Below you'll find longitudinal speed of sound, density and Debye temperature of 8 crystals that contain niobium, as calculated with PBEsol in the unnamed plane-wave code.

| crystal | structure | longitudinal speed of sound (km/s) | density (g/cm³) | elastic Debye temperature (K) |
|---|---|---|---|---|
| Na2Nb4O11 | C2/m | 4.69 | 3.98 | 329.40 |
| Ba2NbBiO6 | P4/mmm | 5.32 | 7.17 | 389.37 |
| Nb3Ni | Pm-3n | 5.94 | 8.80 | 410.79 |
| NbRu3Si2 | P4/mmm | 6.55 | 9.40 | 460.67 |
| TaNbGa2O8 | P2 | 6.73 | 7.07 | 523.13 |
| LiNbO3 | R3c | 6.56 | 4.67 | 564.20 |
| NbAlO4 | C2/m | 8.17 | 4.33 | 621.17 |
| Zr2NbC2N | P-3m1 | 8.43 | 7.33 | 731.00 |

For Na2Nb4O11 the longitudinal speed of sound is 4.69 km/s, the lowest in the set, whereas Zr2NbC2N reaches 8.43 km/s, the highest. Crystals with a higher Debye temperature mostly have a higher longitudinal speed of sound as well, though not in every case. Not every crystal follows the trend. For LiNbO3 the Debye temperature is 564.20 K, higher than the 523.13 K of TaNbGa2O8, and still its longitudinal speed of sound (6.56 km/s) is lower than that of TaNbGa2O8 (6.73 km/s).